For 14 films that contain silicon, the mean nearest-neighbour distance and surface energy were calculated with PET-OMat-S, using UPET 0.3.1, and the results are collected in the table.

```
crystal,crystal structure,film,mean nearest-neighbour distance (Å),surface energy (J/m²)
PdSi(100),Pnma,11.1 Å,2.433,1.4
CoNiSiGe(010),Pmc2_1,5.9 Å,2.260,1.9
TiSi(100),Pnma,16.1 Å,2.477,2.3
FeMoSi2(001),P2_1,4.7 Å,2.393,2.4
SiGeO4(010),Cmmm,12.3 Å,1.811,0.9
Si3GeC2(010),Cc,15.2 Å,1.969,1.3
W3Si5Ge(010),Fmm2,13.7 Å,2.561,2.0
NiRuSiGe(001),P2_1,13.9 Å,2.370,1.8
Li2CdSiGe2(11-20),R3m,8.7 Å,2.555,0.4
TiIrSi2(010),Pmc2_1,4.7 Å,2.435,1.4
ZrCuSiP(100),P4/nmm,3.6 Å,2.389,1.5
NiRuSi4(101),P4/mmm,9.6 Å,2.352,1.1
Ti2SiGe3(100),C2,4.3 Å,2.621,1.1
CaSi(100),Cmcm,11.2 Å,2.744,0.9
```

Of all crystals in the table, FeMoSi2(001) has the highest surface energy, at 2.4 J/m², and Li2CdSiGe2(11-20) the lowest, at 0.4 J/m². Sorting by mean nearest-neighbour distance does not put the surface energy values into any recognisable order. FeMoSi2(001) and ZrCuSiP(100) have nearly the same mean nearest-neighbour distance, 2.393 Å and 2.389 Å, but clearly different surface energy: 2.4 J/m² against 1.5 J/m².